## Computed formation energy, volume per atom and band gap for crystals of space group P2_1/c

Below are 18 crystals of space group P2_1/c. The formation energy, volume per atom and band gap shown for them are r2SCAN results from the unnamed code. Keep in mind that the mean atomic mass is not computed. It is fixed by the formula.

```
crystal    formation energy (eV/atom)  mean atomic mass (u)  volume per atom (Å³)  band gap (eV)
PdPtTe4                        −0.282                   135                  24.7            0.0
WO2                            −1.794                    72                   9.9            0.0
IrWO4                          −1.491                    73                  11.0            0.0
PdPtSe4                        −0.239                   103                  20.0            0.0
AlWO4                          −2.564                    46                  10.1            0.0
Al2AuPt                        −0.737                   112                  16.4            0.0
AuO                            −0.110                   106                  14.8            0.3
ZrSe2                          −1.473                    83                  23.8            0.6
HgP4                            0.014                    65                  21.7            0.8
ZrS2                           −1.773                    52                  20.7            1.0
TiO2                           −3.291                    27                   9.7            2.7
ScTaPb2O6                      −2.597                    74                  13.3            3.0
MgInPO5                        −2.409                    31                  12.7            3.5
ScAl2GaO6                      −2.937                    26                   9.8            3.5
ZrO2                           −3.747                    41                  11.8            4.2
HfO2                           −3.802                    70                  11.5            4.6
Ca2GeO4                        −2.765                    31                  14.2            4.7
MgSc2GeO6                      −3.066                    28                  10.0            5.0
```

PdPtTe4 has the largest volume per atom here, 24.7 Å³. TiO2 has the smallest, 9.7 Å³. Now compare the formation energy with the volume per atom. Crystals whose formation energy is higher mostly have a larger volume per atom too. This is a tendency, not a strict rule.

Not every pair follows this. For WO2, the formation energy is −1.794 eV/atom, above the −3.747 eV/atom of ZrO2. But the volume per atom of WO2 is 9.9 Å³, which is smaller than the 11.8 Å³ of ZrO2. Likewise for IrWO4 compared with Ca2GeO4. The higher formation energy belongs to IrWO4, with −1.491 eV/atom against −2.765 eV/atom. Its volume per atom should then follow the tendency. Instead it is smaller, with 11.0 Å³ against 14.2 Å³ for Ca2GeO4.